We calculated defect formation energy and maximum shift of a host atom for 9 point defects in crystals that contain boron with PBEsol. GPAW was used for all runs. The results are listed below.

| crystal | crystal structure | defect | defect formation energy (eV) | max. shift of a host atom (Å) |
|---|---|---|---|---|
| B2AsP | P-4m2 | As-on-B antisite, cell of 32 atoms | 3.899 | 0.4 |
| B12BiSb2As3P6 | Pm | B vacancy (site 4 of 9), cell of 23 atoms | 1.177 | 0.4 |
| YSc3B8 | P6/mmm | B vacancy (site 2 of 2), cell of 23 atoms | 2.846 | 0.3 |
| BAsC2 | Pmm2 | B vacancy, +1% biaxial strain in the (100) plane, cell of 31 atoms | 1.084 | 0.2 |
| B3SbAs2 | P3m1 | As vacancy (site 1 of 2), cell of 23 atoms | 4.352 | 0.9 |
| MgHfB4 | Pmmm | Mg-on-Hf antisite, cell of 24 atoms | 2.621 | 0.0 |
| Ga5BAs6 | P3m1 | Li interstitial, cell of 49 atoms | -0.397 | 0.6 |
| NbMoB4 | P6/mmm | Nb vacancy, cell of 23 atoms | 2.238 | 0.0 |
| B2PN | R3m | B-on-N antisite, cell of 28 atoms | 2.119 | 0.1 |

For these crystals, the defect formation energy and the maximum shift of a host atom appear unrelated. The highest defect formation energy is found for the As vacancy in B3SbAs2, with 4.352 eV. The lowest is found for the Li interstitial in Ga5BAs6, with -0.397 eV. The energies below are for neutral defects, with atoms exchanged with the pure elements.